## Computed work function, mean nearest-neighbour distance and surface energy of films that contain nickel

The table below lists the work function, mean nearest-neighbour distance and surface energy of 12 films that contain nickel. I calculated all values with PBEsol in the unnamed plane-wave code.

| crystal | crystal structure | film | work function (eV) | mean nearest-neighbour distance (Å) | surface energy (J/m²) |
|---|---|---|---|---|---|
| Ni2Pt(001) | Immm | 15.5 Å | 4.67 | 2.507 | 2.354 |
| CoNiRu(010) | P2_1/m | 5.1 Å | 4.60 | 2.392 | 2.932 |
| CoNi2O3(001) | Immm | 4.5 Å | 4.83 | 1.934 | 0.918 |
| NiPdSiGe(010) | Pmn2_1 | 10.9 Å | 4.65 | 2.372 | 1.609 |
| Nb2Al3Ni(10-10) | P6_3/mmc | 4.4 Å | 4.16 | 2.491 | 2.269 |
| Al5NiCu2Ag2(010) | Cm | 8.2 Å | 4.70 | 2.471 | 1.430 |
| VNiPt(110) | Pmmm | 4.3 Å | 4.96 | 2.418 | 2.229 |
| NiPdSi4(11-20) | R-3m | 5.9 Å | 5.04 | 2.349 | 1.279 |
| Fe4Ni(100) | C2/m | 17.2 Å | 4.25 | 2.390 | 3.152 |
| CoNi2Si6(100) | Immm | 3.8 Å | 4.71 | 2.284 | 1.667 |
| NiAs(010) | Cmc2_1 | 16.2 Å | 4.91 | 2.334 | 1.026 |
| LaNiBP(100) | P4/nmm | 6.0 Å | 3.57 | 2.133 | 1.360 |

- I find the highest surface energy for Fe4Ni(100), 3.152 J/m², and the lowest for CoNi2O3(001), 0.918 J/m².
- As a tendency, the surface energy and the mean nearest-neighbour distance rise together in this table.
- Compare Fe4Ni(100) with Nb2Al3Ni(10-10). Although Fe4Ni(100) has the higher surface energy, 3.152 J/m² against 2.269 J/m², its mean nearest-neighbour distance of 2.390 Å is smaller than that of Nb2Al3Ni(10-10), 2.491 Å.